Crystals that contain gallium: density and volume per atom

For 11 crystals that contain gallium I computed the density and volume per atom with PBE in VASP, and the results are collected in the table below. The mean atomic mass does not depend on the calculations at all, as it is fixed by the formula.

<table>
<tr><th>crystal</th><th>density (g/cm³)</th><th>mean atomic mass (u)</th><th>volume per atom (Å³)</th></tr>
<tr><td>SmGaC (P4/mmm)</td><td>7.2</td><td>77.36</td><td>17.92</td></tr>
<tr><td>GaB3Sb4 (I-42m)</td><td>5.9</td><td>73.65</td><td>20.90</td></tr>
<tr><td>GaRe4 (Im-3m)</td><td>15.4</td><td>162.91</td><td>17.62</td></tr>
<tr><td>Ga3SbAs2 (P3m1)</td><td>5.1</td><td>80.13</td><td>25.90</td></tr>
<tr><td>GaP2 (R-3m)</td><td>3.5</td><td>43.89</td><td>21.01</td></tr>
<tr><td>Ga3W (P6_3/mmc)</td><td>10.3</td><td>98.25</td><td>15.81</td></tr>
<tr><td>Ga2SbP (P3m1)</td><td>4.8</td><td>73.05</td><td>25.29</td></tr>
<tr><td>Ga3InP4 (Cmmm)</td><td>5.1</td><td>55.99</td><td>18.22</td></tr>
<tr><td>GaInN (P6mm)</td><td>4.4</td><td>66.18</td><td>24.96</td></tr>
<tr><td>GaSb5 (P6mm)</td><td>6.1</td><td>113.09</td><td>30.78</td></tr>
<tr><td>Ga4TlB5N10 (P1)</td><td>5.8</td><td>33.87</td><td>9.69</td></tr>
</table>

GaRe4 has the highest density in the table at 15.4 g/cm³, while GaP2 has the lowest at 3.5 g/cm³. As a rough rule in this table, the mean atomic mass is higher for crystals whose density is higher, although not every pair follows it.

One pair that goes against the trend is Ga4TlB5N10 and Ga2SbP. The density is 5.8 g/cm³ for Ga4TlB5N10 and 4.8 g/cm³ for Ga2SbP, while the mean atomic mass is 33.87 u and 73.05 u, so the mean atomic mass of Ga4TlB5N10 is lower despite its higher density. Compared with Ga4TlB5N10, the crystal Ga2SbP has heavier atoms, yet it is less dense. This comes down to volume: Ga2SbP has 25.29 Å³ per atom and Ga4TlB5N10 has 9.69 Å³, and because density is mean atomic mass divided by volume per atom, the larger volume more than makes up for the heavier atoms. The mean density is 4.5 g/cm³ over the 3 crystals that contain phosphorus and 7.5 g/cm³ over the others.